The values in this table come from LDA calculations in CP2K and cover the band gaps of 6 crystals of space group Amm2. Before these calculations, we relax all crystal structures with PBEsol. The mean atomic mass column derives from the formula of each crystal, not from the calculations.

| crystal | mean atomic mass (u) | band gap (eV) |
|---|---|---|
| Si15Ge | 30.9 | 0.52 |
| Ti3MoCN3 | 36.7 | 0.00 |
| Sc2InN3 | 41.1 | 1.09 |
| Zn3Ni10Si3 | 54.2 | 0.00 |
| Al3InAs4 | 61.9 | 1.05 |
| Cr2TeSe | 77.6 | 0.00 |

We find no clear link between the band gap and the mean atomic mass in this set.